I ran r2SCAN calculations in the unnamed code for 7 crystals that contain germanium, and the table gives their Young's modulus and bulk modulus. Mean atomic masses are taken from the formulas and are not calculated results.

```
crystal           structure  Young's modulus (GPa)  mean atomic mass (u)  bulk modulus (GPa)
Ge7Sn                Pmn2_1                  110.1                 78.39                  64
Si9GeSn2               P31m                  137.7                 46.90                  81
Hf3Ge                 Pm-3n                  133.9                152.03                 120
WGe2                 P6_222                  274.2                109.70                 188
GeC             zinc blende                  378.3                 42.32                 190
CaGeO3     cubic perovskite                  334.6                 32.14                 206
SiGeSn2O8              P2/m                  325.9                 38.84                 243
```

At the top of the bulk modulus range is SiGeSn2O8 with 243 GPa, and at the bottom is Ge7Sn with 64 GPa. Where the Young's modulus is higher, the bulk modulus is mostly higher too. Against this trend, GeC has a bulk modulus of 190 GPa, which is lower than the 243 GPa of SiGeSn2O8, although its Young's modulus of 378.3 GPa is higher than the 325.9 GPa of SiGeSn2O8.